# Computed values of surface energy and mean nearest-neighbour distance for films with (110) faces

Calculations with PBEsol, run in VASP 6.6.1, provide the surface energy and mean nearest-neighbour distance of the 7 films with (110) faces listed below.

| crystal | crystal structure | film | surface energy (J/m²) | mean nearest-neighbour distance (Å) |
|---|---|---|---|---|
| BeCo2Si(110) | Heusler | 7.5 Å | 2.7 | 2.2667 |
| Pt(110) | fcc | 6.9 Å | 2.3 | 2.6438 |
| Hf2ZnRe(110) | Heusler | 4.6 Å | 2.1 | 2.6573 |
| MgCuSb(110) | half-Heusler | 6.5 Å | 0.9 | 2.6016 |
| SrS(110) | rock salt | 8.5 Å | 0.9 | 2.8637 |
| CsBr(110) | CsCl type | 9.0 Å | 0.2 | 3.6428 |
| CsTlICl(110) | P4mm | 10.3 Å | 0.1 | 3.1329 |

A higher surface energy is usually accompanied by a smaller mean nearest-neighbour distance in this table. Not every crystal fits. Hf2ZnRe(110) has a higher surface energy than MgCuSb(110) (2.1 J/m² against 0.9 J/m²), but a larger mean nearest-neighbour distance (2.6573 Å against 2.6016 Å). The surface energy is highest for BeCo2Si(110), with 2.7 J/m², and lowest for CsTlICl(110), with 0.1 J/m².